Crystals that contain carbon: computed mean nearest-neighbour distance, formation energy and density of states near the Fermi level

We look at 15 crystals that contain carbon in this table. The mean nearest-neighbour distance, formation energy and density of states near the Fermi level were calculated with LDA, using GPAW. The mean atomic mass is listed for comparison. It is worked out from the formula alone.

```json
[
  {"crystal": "Hf4AlGeC2", "structure": "P-6m2", "mean nearest-neighbour distance (Å)": 2.400, "formation energy (eV/atom)": -0.826, "DOS within 0.2 eV of the Fermi level (states/eV per atom)": 0.356, "mean atomic mass (u)": 104.70},
  {"crystal": "Ta2PC", "structure": "P6_3/mmc", "mean nearest-neighbour distance (Å)": 2.277, "formation energy (eV/atom)": -0.867, "DOS within 0.2 eV of the Fermi level (states/eV per atom)": 0.287, "mean atomic mass (u)": 101.22},
  {"crystal": "TaWC2", "structure": "R-3m", "mean nearest-neighbour distance (Å)": 2.174, "formation energy (eV/atom)": -0.275, "DOS within 0.2 eV of the Fermi level (states/eV per atom)": 0.374, "mean atomic mass (u)": 97.20},
  {"crystal": "Ge2PbC", "structure": "P3m1", "mean nearest-neighbour distance (Å)": 2.208, "formation energy (eV/atom)": 0.560, "DOS within 0.2 eV of the Fermi level (states/eV per atom)": 0.469, "mean atomic mass (u)": 91.12},
  {"crystal": "TaNbMoC2", "structure": "R3m", "mean nearest-neighbour distance (Å)": 2.130, "formation energy (eV/atom)": -0.512, "DOS within 0.2 eV of the Fermi level (states/eV per atom)": 0.503, "mean atomic mass (u)": 78.77},
  {"crystal": "MoTeSe2C2", "structure": "P2/m", "mean nearest-neighbour distance (Å)": 2.148, "formation energy (eV/atom)": 0.851, "DOS within 0.2 eV of the Fermi level (states/eV per atom)": 0.326, "mean atomic mass (u)": 67.59},
  {"crystal": "Zr2TaC3", "structure": "I4/mmm", "mean nearest-neighbour distance (Å)": 2.234, "formation energy (eV/atom)": -0.887, "DOS within 0.2 eV of the Fermi level (states/eV per atom)": 0.238, "mean atomic mass (u)": 66.57},
  {"crystal": "ZrNbMoC2", "structure": "R3m", "mean nearest-neighbour distance (Å)": 2.162, "formation energy (eV/atom)": -0.580, "DOS within 0.2 eV of the Fermi level (states/eV per atom)": 0.300, "mean atomic mass (u)": 60.82},
  {"crystal": "NbC", "structure": "WC type", "mean nearest-neighbour distance (Å)": 2.240, "formation energy (eV/atom)": -0.225, "DOS within 0.2 eV of the Fermi level (states/eV per atom)": 0.780, "mean atomic mass (u)": 52.46},
  {"crystal": "Si3Sn2C3", "structure": "P3m1", "mean nearest-neighbour distance (Å)": 2.044, "formation energy (eV/atom)": 0.357, "DOS within 0.2 eV of the Fermi level (states/eV per atom)": 0.213, "mean atomic mass (u)": 44.71},
  {"crystal": "NbV3C4", "structure": "Pm-3m", "mean nearest-neighbour distance (Å)": 2.096, "formation energy (eV/atom)": -0.486, "DOS within 0.2 eV of the Fermi level (states/eV per atom)": 0.528, "mean atomic mass (u)": 36.72},
  {"crystal": "Sc3AlC", "structure": "Pm-3m", "mean nearest-neighbour distance (Å)": 2.395, "formation energy (eV/atom)": -0.639, "DOS within 0.2 eV of the Fermi level (states/eV per atom)": 0.263, "mean atomic mass (u)": 34.77},
  {"crystal": "Al3InC3", "structure": "P-6m2", "mean nearest-neighbour distance (Å)": 2.002, "formation energy (eV/atom)": 0.317, "DOS within 0.2 eV of the Fermi level (states/eV per atom)": 0.266, "mean atomic mass (u)": 33.11},
  {"crystal": "YB2C2", "structure": "P4/mbm", "mean nearest-neighbour distance (Å)": 1.733, "formation energy (eV/atom)": -0.527, "DOS within 0.2 eV of the Fermi level (states/eV per atom)": 0.171, "mean atomic mass (u)": 26.91},
  {"crystal": "SiC", "structure": "rock salt", "mean nearest-neighbour distance (Å)": 2.009, "formation energy (eV/atom)": 0.421, "DOS within 0.2 eV of the Fermi level (states/eV per atom)": 0.132, "mean atomic mass (u)": 20.05}
]
```

Hf4AlGeC2 has the largest mean nearest-neighbour distance in the table, at 2.400 Å. YB2C2 has the smallest mean nearest-neighbour distance, at 1.733 Å. In most cases a larger mean nearest-neighbour distance goes with a higher mean atomic mass.

The tendency does not always hold. For Sc3AlC the mean nearest-neighbour distance is 2.395 Å, for TaNbMoC2 it is 2.130 Å. The mean atomic mass of Sc3AlC is 34.77 u, which is lower than the 78.77 u of TaNbMoC2. Compare TaWC2 with ZrNbMoC2. The mean nearest-neighbour distance is almost equal (2.174 Å and 2.162 Å). The mean atomic mass is not: 97.20 u for TaWC2, 60.82 u for ZrNbMoC2.